The table below lists the band gaps of 9 crystals of space group R-3m that contain iodine, calculated with LDA in FLEUR. The geometries used here were obtained from an earlier relaxation with PBE+D3(BJ). Unlike the other columns, the mean atomic mass requires no calculation, as it is fixed by the formula.

<table>
<tr><th>crystal</th><th>band gap (eV)</th><th>mean atomic mass (u)</th></tr>
<tr><td>LiICl2</td><td>1.38</td><td>51</td></tr>
<tr><td>ZrIN</td><td>0.60</td><td>77</td></tr>
<tr><td>MgI2</td><td>3.07</td><td>93</td></tr>
<tr><td>HfIN</td><td>0.78</td><td>106</td></tr>
<tr><td>Cd2I3Cl</td><td>1.69</td><td>107</td></tr>
<tr><td>CdPbI4</td><td>1.74</td><td>138</td></tr>
<tr><td>GeBi2I2</td><td>0.00</td><td>149</td></tr>
<tr><td>HgPbI4</td><td>1.07</td><td>153</td></tr>
<tr><td>PbI2</td><td>2.00</td><td>154</td></tr>
</table>

Within this set, knowing the band gap of a crystal says little about its mean atomic mass. MgI2 tops the table for band gap with 3.07 eV, while GeBi2I2 comes last with 0.00 eV.